Calculations with B3LYP in the unnamed code supply the band gaps of 7 crystals that contain zinc, which the following table sets side by side. The structures come from an earlier relaxation with PBEsol. One column, the mean atomic mass, stands apart: the formula determines it, not the calculations.

```
crystal	structure	band gap (eV)	mean atomic mass (u)
ZnPb3Te2Se2	R3m	0.910	138
ZnCoTe2	P-4m2	2.206	95
Zn2Cd2SeS3	P3m1	2.185	66
ZnS	R3m	3.785	49
ZnS	wurtzite	3.815	49
ZnS	zinc blende	3.752	49
Sc2ZnO4	spinel	5.209	31
```

Sort the crystals by band gap, and their mean atomic masses mostly run the other way. Compare ZnCoTe2 with Zn2Cd2SeS3. The band gap is larger for ZnCoTe2, 2.206 eV against 2.185 eV, and still the mean atomic mass of ZnCoTe2 is higher: 95 u against 66 u. Between ZnPb3Te2Se2, at 0.910 eV, and Sc2ZnO4, at 5.209 eV, lie the band gaps of all the other crystals.